## Table of density and volume per atom for crystals that contain arsenic

The values of density and volume per atom in this table are calculated, not measured. They come from rVV10 runs in VASP 6.6.1 for 9 crystals that contain arsenic. Mean atomic masses are taken from the formulas.

| crystal | mean atomic mass (u) | density (g/cm³) | volume per atom (Å³) |
|---|---|---|---|
| As2H2C9S2Cl2 (P-1) | 23.23 | 2.4 | 15.78 |
| AsS2 (C2/m) | 46.35 | 3.5 | 22.29 |
| AlAs (zinc blende) | 50.95 | 3.5 | 23.94 |
| GaB2As3 (Imm2) | 52.68 | 5.1 | 17.11 |
| Mg3Sb2As2P2 (Cmm2) | 58.69 | 3.5 | 27.80 |
| AlGaSbAs (P3m1) | 73.35 | 4.4 | 27.54 |
| In4As3N (P-43m) | 87.26 | 5.5 | 26.14 |
| AsPTe3 (C2/m) | 97.74 | 5.7 | 28.62 |
| LuPbAsI2 (P-6m2) | 142.18 | 5.4 | 43.90 |

The density and the mean atomic mass tend to rise together. Some crystals do not follow this. GaB2As3 and Mg3Sb2As2P2 do not fit the tendency. The density is 5.1 g/cm³ for GaB2As3 and 3.5 g/cm³ for Mg3Sb2As2P2. The mean atomic mass is 52.68 u for GaB2As3 and 58.69 u for Mg3Sb2As2P2, so the mean atomic mass of GaB2As3 is lower. Density is mean atomic mass over volume per atom. For Mg3Sb2As2P2, the heavier atoms are outweighed by the space they occupy. Its volume per atom is 27.80 Å³, against 17.11 Å³ for GaB2As3. This makes Mg3Sb2As2P2 the less dense crystal. AsPTe3 has the highest density in the table, at 5.7 g/cm³. As2H2C9S2Cl2 has the lowest, at 2.4 g/cm³.